Using SIESTA at the revPBE level, we calculated the band gaps of 10 crystals of space group Pm that contain silicon. The values are listed below. Each crystal structure was first relaxed with PBEsol, and the calculations were then performed on the relaxed structures. The mean atomic mass is determined by the formula and does not depend on the calculations.

```
crystal      band gap (eV)  mean atomic mass (u)
PdPt3Si4             0.000                100.50
NiPt3Si4             0.000                 94.53
Ni2Pt2Si3Ge          0.000                 83.05
Ni3IrSi3Ge           0.000                 65.65
V3Mn3Si2             0.000                 46.73
HfSiGe2O8            1.780                 39.99
HfTiSiGeO8           1.829                 37.92
HfTi2SiO8            1.749                 35.86
Si3Ge3N8             3.479                 29.59
Si5GeN8              4.098                 23.22
```

On the whole, the band gap is smaller where the mean atomic mass is higher. Compare HfSiGe2O8 with HfTi2SiO8: HfSiGe2O8 has the higher mean atomic mass (39.99 u against 35.86 u) but the larger band gap (1.780 eV against 1.749 eV). Averaged over the 3 crystals that contain nickel, the band gap is 0.000 eV. The remaining crystals average 1.848 eV.